We calculated the formation energy and mean nearest-neighbour distance of 13 crystals of space group C2 with PET-MAD-S 1.6 in UPET 0.3.1, and the results are listed below. We did not calculate the mean atomic mass. It is simply worked out from the chemical formula.

```
crystal      formation energy (eV/atom)  mean atomic mass (u)  mean nearest-neighbour distance (Å)
TaNb3Ge2Se2                       -0.55                    95                                2.618
Nb4As3N                           -0.63                    76                                2.454
Al2In2SbAs3                       -0.42                    79                                2.533
Au4Br3N3                           0.85                   107                                2.173
Zr3Ge3N8                          -0.86                    43                                1.889
In4N3F3                           -1.09                    56                                2.158
Hf3WSi2                           -0.61                   129                                2.624
Hf3Si3N8                          -1.41                    52                                1.795
Ga4P3F3                           -1.17                    43                                2.056
Ti2SiGe3                          -0.42                    57                                2.588
AlGa3In2As6                       -0.43                    76                                2.494
Ta3WSi2                           -0.50                   130                                2.558
Zr6Hf2C3N5                        -1.70                    63                                2.289
```

- The mean nearest-neighbour distance ranges from 1.795 Å for Hf3Si3N8 up to 2.624 Å for Hf3WSi2.
- As a rule of thumb, the mean atomic mass tends to be higher where the mean nearest-neighbour distance is larger. There are exceptions.
- Ti2SiGe3 goes against this: its mean nearest-neighbour distance is larger than that of Au4Br3N3 (2.588 Å against 2.173 Å), yet its mean atomic mass is lower (57 u against 107 u).
- TaNb3Ge2Se2 and Ti2SiGe3 have nearly the same mean nearest-neighbour distance (2.618 Å and 2.588 Å), but their mean atomic mass differs clearly (95 u against 57 u).

These results do not show whether each crystal can be made. Some of them exist only on paper so far.